For 8 point defects in crystals that contain titanium, the table gives gap between filled and empty levels and maximum atomic spin moment as calculated with HSE06 in VASP 6.6.1. The crystal structures were relaxed beforehand with another method, PBEsol.

| crystal | crystal structure | defect | gap between filled and empty levels (eV) | max. spin moment of an atom (μB) |
|---|---|---|---|---|
| BaTiO3 | R3m | Gd-doped, cell of 35 atoms | 0.00 | 6.8 |
| SrTiO3 | cubic perovskite | 25% Gd | 0.00 | 6.8 |
| HfTi2VO8 | Pm | W-doped, cell of 24 atoms | 0.26 | 1.4 |
| Rb4TiSe4 | P-43m | Rb interstitial, cell of 37 atoms | 0.63 | 0.2 |
| Hf3TiO8 | I-42m | H interstitial, cell of 25 atoms | 0.91 | 0.8 |
| TiSiO4 | C2 | 12.5% N | 1.44 | 0.6 |
| SrTi2PbO6 | P4mm | 16.7% Cl | 1.57 | 0.8 |
| MgTiO3 | – | N-doped, sheet, cell of 30 atoms | 2.61 | 0.6 |

The gap between filled and empty levels and the maximum atomic spin moment tend to move in opposite directions: a crystal whose gap between filled and empty levels is larger usually has a smaller maximum atomic spin moment. SrTi2PbO6 with 16.7% Cl runs against this: its gap between filled and empty levels is larger than that of the Rb interstitial in Rb4TiSe4 (1.57 eV against 0.63 eV), yet its maximum atomic spin moment, 0.8 μB, is larger than the 0.2 μB of the Rb interstitial in Rb4TiSe4.